### Films with (111) faces and their calculated electron affinity and band gap

The table below lists the electron affinity and band gap of 16 films with (111) faces, all calculated with PBEsol in VASP 6.6.1.

```
crystal        crystal structure                              film  electron affinity (eV)  band gap (eV)
Cs2SnI6(111)               Fm-3m                             6.7 Å                     5.1          0.567
Ag2O(111)                      –            11 Å, O at the surface                     4.7          0.386
Ag8SO3(111)                    –            11 Å, S at the surface                     4.6          0.626
Si3Br(111)                     –  9 Å, H-capped, Br at the surface                     4.5          0.753
Rb2TiCl6(111)              Fm-3m                            17.1 Å                     4.5          2.162
Ge(111)                  diamond                  19.7 Å, H-capped                     4.1          0.211
Si(111)                  diamond                  15.7 Å, H-capped                     3.9          0.770
Cs2ZrI6(111)               Fm-3m                             6.7 Å                     3.8          1.946
Cs2TeCl6(111)              Fm-3m                            18.1 Å                     3.4          2.638
Mg2Sn(111)          antifluorite                            15.6 Å                     3.2          0.186
PbF2(111)               fluorite                            17.0 Å                     2.5          4.104
Na2Te(111)          antifluorite                             8.4 Å                     2.0          2.178
Li2Te(111)          antifluorite                            11.2 Å                     1.8          2.719
SnF2(111)               fluorite                             6.7 Å                     1.7          3.806
SrF2(111)               fluorite                             6.7 Å                     1.3          6.415
C(111)                   diamond                  10.3 Å, H-capped                     0.8          2.812
```

Of all the crystals in the table, Cs2SnI6(111) has the largest electron affinity, 5.1 eV, and C(111) the smallest, 0.8 eV. On the whole, the electron affinity is smaller where the band gap is larger, although this is a tendency and not a strict rule. Rb2TiCl6(111) and Mg2Sn(111) go against the tendency. Although the band gap of Rb2TiCl6(111) is larger (2.162 eV versus 0.186 eV), its electron affinity is larger than that of Mg2Sn(111) (4.5 eV versus 3.2 eV). The same kind of exception appears with Ag8SO3(111) and Ge(111). Here Ag8SO3(111) is the one with the larger band gap, 0.626 eV as opposed to 0.211 eV, yet the electron affinity of Ag8SO3(111), 4.6 eV, is larger than the 4.1 eV found for Ge(111).